Below are calculated values for 7 crystals that contain indium. The table gives the transverse speed of sound, mean nearest-neighbour distance and estimated Vickers hardness, computed with RPBE in SIESTA 5.4.2. The formula alone gives the mean atomic mass. No calculation was needed for it.

| crystal | structure | transverse speed of sound (km/s) | mean nearest-neighbour distance (Å) | estimated Vickers hardness (GPa) | mean atomic mass (u) |
|---|---|---|---|---|---|
| In3AsP2 | Imm2 | 2.454 | 2.633 | 4.2 | 80.2 |
| In2AsP | P-4m2 | 2.376 | 2.655 | 4.1 | 83.9 |
| In2AsP | P3m1 | 2.357 | 2.649 | 4.0 | 83.9 |
| InAs | Pa-3 | 2.072 | 2.687 | 3.6 | 94.9 |
| In4AsN3 | P-43m | 2.447 | 2.322 | 5.4 | 72.0 |
| In4Sb3As | P-43m | 1.933 | 2.819 | 2.9 | 112.4 |
| In4AsP3 | P-43m | 2.520 | 2.631 | 4.4 | 78.4 |

The transverse speed of sound is highest for In4AsP3 (2.520 km/s) and lowest for In4Sb3As (1.933 km/s). As a tendency, the estimated Vickers hardness is higher in crystals whose transverse speed of sound is higher. In3AsP2 and In4AsN3 break the tendency. With 2.454 km/s, In3AsP2 has a higher transverse speed of sound than In4AsN3, which has 2.447 km/s. Yet the estimated Vickers hardness of In3AsP2, 4.2 GPa, is lower than that of In4AsN3, 5.4 GPa. The mean transverse speed of sound is 2.427 km/s for the 4 crystals that contain phosphorus, and 2.151 km/s for the others.